Computed effective electron mass and minimum direct gap for crystals that contain tellurium

For 10 crystals that contain tellurium, we calculated the effective electron mass and minimum direct gap with LDA, using CP2K 2026.2, and the results are collected in the table below. The crystal structures used here had been relaxed beforehand with a different method, PBE+D3(BJ). Unlike the other columns, the mean atomic mass comes from the formula rather than from the calculations.

| crystal | structure | electron mass (mₑ) | mean atomic mass (u) | minimum direct gap (eV) |
|---|---|---|---|---|
| Sb2Te3 | Pnma | 0.20 | 125.26 | 0.362 |
| Bi2Sb2Te3S3 | Cm | 0.16 | 114.05 | 0.375 |
| Ga2In2TeS3 | Cm | 0.12 | 74.11 | 0.487 |
| BiSbTe2S | R3m | 0.32 | 123.60 | 0.533 |
| Bi4Te3Se3 | Pm | 0.12 | 145.56 | 0.551 |
| CuTe2Cl | P2_1/c | 0.60 | 88.55 | 0.625 |
| Mo2TeS3 | Imm2 | 0.62 | 69.28 | 0.664 |
| Mo2TeSe3 | P3m1 | 0.62 | 92.74 | 0.889 |
| Al4TeSe2S | P3m1 | 0.45 | 53.19 | 1.068 |
| MoTeSe | R3m | 0.52 | 100.84 | 1.413 |

- Of all the entries, MoTeSe reaches the largest minimum direct gap, 1.413 eV, whereas Sb2Te3 shows the smallest, 0.362 eV.
- In general, the minimum direct gap is larger where the effective electron mass is larger, although the trend is not strict.
- Compare Sb2Te3 with Bi4Te3Se3. The effective electron mass is larger for Sb2Te3 (0.20 mₑ against 0.12 mₑ), but the minimum direct gap of Sb2Te3 is smaller (0.362 eV against 0.551 eV).
- The mean minimum direct gap is 0.980 eV among the 4 crystals that contain selenium and 0.508 eV among the rest.